## A table of calculated minimum optical phonon frequency, density and maximum zone-centre phonon frequency without LO shift for crystals that contain gold

For 9 crystals that contain gold, the minimum optical phonon frequency, density and maximum zone-centre phonon frequency without LO shift were computed at the PBEsol level with Quantum ESPRESSO. The values are given in the table.

| crystal | structure | min. optical phonon at Γ (cm⁻¹) | density (g/cm³) | max. phonon at Γ, no LO shift (cm⁻¹) |
|---|---|---|---|---|
| AlAuS2 | P-3m1 | -86.48 | 7.0 | 381.6 |
| BaAuSF | P4/nmm | -111.30 | 7.9 | 280.7 |
| YAuO2 | P6_3/mmc | 27.35 | 8.1 | 685.8 |
| Au2S | Pn-3m | 16.76 | 9.8 | 410.2 |
| TiNi2Au | Heusler | 154.11 | 11.5 | 231.1 |
| LiAu2 | CdI2 type | 36.78 | 14.1 | 412.3 |
| LiAu3 | Cu3Au type | 93.29 | 15.7 | 302.5 |
| AuHg3 | Cu3Au type | 36.18 | 16.2 | 98.4 |
| CuAu3 | Cu3Au type | 88.03 | 17.4 | 168.7 |

The minimum optical phonon frequency tended to rise with the density. Against this tendency, the density of AuHg3 (16.2 g/cm³) exceeded that of TiNi2Au (11.5 g/cm³), while the minimum optical phonon frequency of AuHg3, at 36.18 cm⁻¹, was lower than that of TiNi2Au, at 154.11 cm⁻¹. Grouping the crystals showed a mean density of 8.2 g/cm³ for the 3 that contain sulfur, against 13.8 g/cm³ for all others.

Where a negative frequency appeared in the table, it represented an imaginary mode, and the corresponding structure was therefore taken as not stable in this form.